**Table of minimum optical phonon frequency and elastic constant C11 for crystals that contain copper**

The values below were calculated, not measured. They cover minimum optical phonon frequency and elastic constant C11 for 9 crystals that contain copper and were obtained with PET-OMat-S in UPET.

```
crystal               min. optical phonon at Γ (cm⁻¹)  C11 (GPa)
Al2Cu (antifluorite)                              256      144.2
TiCu3 (Fm-3m)                                     150      228.2
Mn2Ni3Cu3 (P4mm)                                  138      198.8
Cu2PdSn (Heusler)                                 116      112.4
In2CuRh (P4/mmm)                                   90      103.3
Al6CuPt (P4/mmm)                                   75      141.6
Al5Cu3Pt2 (P4/mmm)                                 53      137.6
Ga6CuRu (P-6m2)                                    40       84.1
In4Cu3 (I4/mmm)                                   -25       79.3
```

At the top of the range in minimum optical phonon frequency stood Al2Cu with 256 cm⁻¹, and at the bottom In4Cu3 with -25 cm⁻¹. On the whole, a higher elastic constant C11 went with a higher minimum optical phonon frequency in this table. The comparison of Al6CuPt with Cu2PdSn ran the other way. With 141.6 GPa against 112.4 GPa, Al6CuPt had the higher elastic constant C11, yet its minimum optical phonon frequency of 75 cm⁻¹ was lower than the 116 cm⁻¹ of Cu2PdSn. Although Al2Cu and Al6CuPt were close in elastic constant C11 (144.2 GPa, 141.6 GPa), their minimum optical phonon frequency was not: 256 cm⁻¹ for Al2Cu, 75 cm⁻¹ for Al6CuPt.

Imaginary phonon frequencies were listed in the table as negative numbers. Any such entry meant that the structure was not stable as it stood.